The table lists the Debye temperature, longitudinal speed of sound and density of 7 crystals of space group C2. All values were calculated with MACE-MPA-0+D3(BJ) in MACE.

```
crystal     elastic Debye temperature (K)  longitudinal speed of sound (km/s)  density (g/cm³)
AlGaP2S8                            312.4                                4.61            2.695
SnSiO4                              274.3                                3.81            3.263
Si4GeSnO12                          431.9                                5.01            3.377
Ge2SnS6                             235.2                                3.66            3.552
In2CdSe2S2                          198.6                                3.37            4.947
InAgTeS                             146.5                                3.19            5.565
Hg3TeS2                             135.2                                2.19            8.380
```

Crystals with a higher density mostly have a lower longitudinal speed of sound. Si4GeSnO12 and AlGaP2S8 go against this tendency. Si4GeSnO12 has the higher density, 3.377 g/cm³ against 2.695 g/cm³. Yet its longitudinal speed of sound is higher, 5.01 km/s against 4.61 km/s. The mean density is 3.397 g/cm³ for the 3 crystals that contain tin. For the rest it is 5.397 g/cm³.